## Effective hole mass, effective electron mass and band gap of crystals of space group R3: Calculated Values

For 6 crystals of space group R3, the effective hole mass, effective electron mass and band gap were calculated with rev-vdW-DF2 using CP2K, and the table gives the results. The crystal structures were relaxed beforehand with PBE. The mean atomic mass is not a calculated result but follows from the formula.

| crystal | mean atomic mass (u) | hole mass (mₑ) | electron mass (mₑ) | band gap (eV) |
|---|---|---|---|---|
| TiAg2WS6 | 64.0 | 0.9 | 0.60 | 0.329 |
| KLiTa2O6 | 50.4 | 1.5 | 0.64 | 2.636 |
| Ga5InN6 | 45.6 | 0.3 | 0.11 | 1.103 |
| HfSi5C6 | 32.6 | 1.1 | 0.45 | 1.363 |
| TiSi5C6 | 21.7 | 1.6 | 0.68 | 1.686 |
| ZrSi5C6 | 25.3 | 1.1 | 0.48 | 1.090 |

The largest band gap in the table belongs to KLiTa2O6, at 2.636 eV, and the smallest to TiAg2WS6, at 0.329 eV. Where the band gap is larger, the effective hole mass is usually larger too. KLiTa2O6 and TiSi5C6 run against this tendency: KLiTa2O6 has the larger band gap (2.636 eV against 1.686 eV), yet its effective hole mass is smaller, 1.5 mₑ against 1.6 mₑ.